For 10 crystals of space group P4/mmm that contain chlorine, the table gives formation energy, band gap and volume per atom as calculated with PBE in VASP 6.6.1.

| crystal | formation energy (eV/atom) | band gap (eV) | volume per atom (Å³) |
|---|---|---|---|
| CsSrBrCl2 | -2.250 | 4.6 | 39.585 |
| CsCaI2Cl | -1.916 | 3.9 | 42.864 |
| CsPbBrCl2 | -1.500 | 1.9 | 39.508 |
| Rb2NaBiCl6 | -1.551 | 1.6 | 34.120 |
| Rb2PdCl4 | -1.423 | 1.6 | 34.368 |
| NaAgCl2 | -1.144 | 1.4 | 22.399 |
| NaCuCl2 | -0.990 | 0.3 | 19.520 |
| Zn2SnPCl3 | -0.550 | 0.0 | 22.547 |
| Mg2CdSbCl3 | -1.011 | 0.0 | 25.379 |
| NaAuCl2 | -0.830 | 0.0 | 22.274 |

At the top of the range, CsCaI2Cl reaches a volume per atom of 42.864 Å³. At the bottom stands NaCuCl2 with 19.520 Å³. As a rule, a larger volume per atom goes with a lower formation energy in this table. Zn2SnPCl3 runs against this: its volume per atom is larger than that of NaCuCl2 (22.547 Å³ against 19.520 Å³), yet its formation energy, -0.550 eV/atom, is higher than the -0.990 eV/atom of NaCuCl2. For the 3 crystals that contain caesium, the mean volume per atom comes to 40.652 Å³. The other crystals give a mean of 25.801 Å³. With a volume per atom of 39.585 Å³ and 39.508 Å³, CsSrBrCl2 and CsPbBrCl2 are close, but their formation energy differs clearly, -2.250 eV/atom against -1.500 eV/atom.

Caution: some of these crystals exist only on paper, and calculations like these cannot tell whether all of them can be made.